# Computed density of states near the Fermi level and net spin moment per atom, films that contain iron

The table lists the density of states near the Fermi level and net spin moment per atom of 10 films that contain iron, calculated with LDA in FLEUR MaX-R8.1. The geometries come from a prior relaxation with PBE.

| crystal | crystal structure | film | DOS within 0.2 eV of the Fermi level (states/eV per atom) | net moment per atom (μB) |
|---|---|---|---|---|
| Fe2CoNi(001) | Cmcm | 4.1 Å | 1.004 | 1.989 |
| Fe2CoPd(110) | P4/mmm | 3.9 Å | 0.947 | 1.987 |
| KFe2As2(101) | I4/mmm | 3.6 Å | 0.738 | 0.862 |
| FeNi3(111) | Cu3Au type | 4.1 Å | 1.261 | 1.159 |
| Fe3Pt(111) | Cu3Au type | 8.6 Å | 1.323 | 2.122 |
| FeNi(110) | P4/mmm | 10.7 Å | 0.963 | 1.660 |
| FeCo2(0001) | CdI2 type | 6.2 Å | 2.769 | 0.000 |
| Fe5Ni(010) | Cmmm | 18.1 Å | 1.316 | 2.189 |
| FeCo(110) | CsCl type | 10.1 Å | 0.777 | 2.208 |
| Fe2CoCu(110) | Pmmm | 8.3 Å | 1.102 | 1.696 |

Density of states near the Fermi level and net spin moment per atom do not appear to be linked in any clear way here. The largest net spin moment per atom belongs to FeCo(110) with 2.208 μB, the smallest net spin moment per atom to FeCo2(0001) with 0.000 μB.